**Calculated mean nearest-neighbour distance and density of crystals that contain tungsten**

In the following table I have gathered the mean nearest-neighbour distance and density of 12 crystals that contain tungsten, which were obtained from LAK calculations carried out in VASP 6.6.1.

```
crystal      structure  mean nearest-neighbour distance (Å)  density (g/cm³)
PtW3        Cu3Au type                                2.818             19.6
W3Mo             Fm-3m                                2.761             16.6
TaW6Mo            R-3m                                2.746             17.4
AlAgPt2W12        P2/m                                2.560             17.8
W6C5              C2/m                                2.155             15.9
CrWMo2N4         P-3m1                                2.145             10.2
Ti2WN3          I4/mmm                                2.136              8.9
W2C              P-31m                                2.111             16.6
Sr2CuWO6          I4/m                                2.083              6.7
Hf3WO8            C222                                2.047              8.5
WO3          ReO3 type                                1.908              6.9
ReWO6           P4/mmm                                1.891              7.0
```

In most cases, the crystals with a higher density are also the ones whose mean nearest-neighbour distance is larger, so the two properties tend to rise together. AlAgPt2W12 does not follow this trend, however: its density is higher than that of W3Mo (17.8 g/cm³ against 16.6 g/cm³), yet its mean nearest-neighbour distance, 2.560 Å, is smaller than the 2.761 Å of W3Mo. The mean nearest-neighbour distance ranges from 1.891 Å for ReWO6, which has the smallest mean nearest-neighbour distance, up to 2.818 Å for PtW3, which has the largest mean nearest-neighbour distance.